The table below lists 13 crystals with the Heusler structure with their minimum optical phonon frequency, maximum zone-centre phonon frequency without LO shift and volume per atom, all calculated with PBEsol in Quantum ESPRESSO 7.5.

| crystal | min. optical phonon at Γ (cm⁻¹) | max. phonon at Γ, no LO shift (cm⁻¹) | volume per atom (Å³) |
|---|---|---|---|
| Cs2BrF | -56.89 | 108 | 32.0 |
| Cs2HgS | 45.89 | 98 | 35.1 |
| NaAu2Sb | 46.21 | 211 | 19.8 |
| Sr2AuAs | 64.06 | 128 | 26.4 |
| YInPd2 | 81.56 | 175 | 18.7 |
| ZrAlNi2 | 98.08 | 289 | 13.9 |
| TaNi2Pb | 110.07 | 158 | 14.9 |
| TaAgRu2 | 131.46 | 207 | 15.1 |
| LiAlCu2 | 138.89 | 442 | 12.2 |
| TaGaNi2 | 140.93 | 200 | 12.8 |
| Ni2AgSi | 177.42 | 250 | 12.1 |
| TaNbMo2 | 189.10 | 250 | 16.3 |
| Al2CoRu | 217.91 | 353 | 12.3 |

The volume per atom and the minimum optical phonon frequency tend to move in opposite directions in this table. An exception to this is TaNbMo2 compared with ZrAlNi2. Its volume per atom is larger (16.3 Å³ against 13.9 Å³), and still its minimum optical phonon frequency (189.10 cm⁻¹) is higher than that of ZrAlNi2 (98.08 cm⁻¹). The 3 crystals that contain aluminium have a mean volume per atom of 12.8 Å³, against 20.3 Å³ for the rest.

In the phonon table, a negative frequency stands for an imaginary one. Any imaginary mode means the structure is not stable in this form.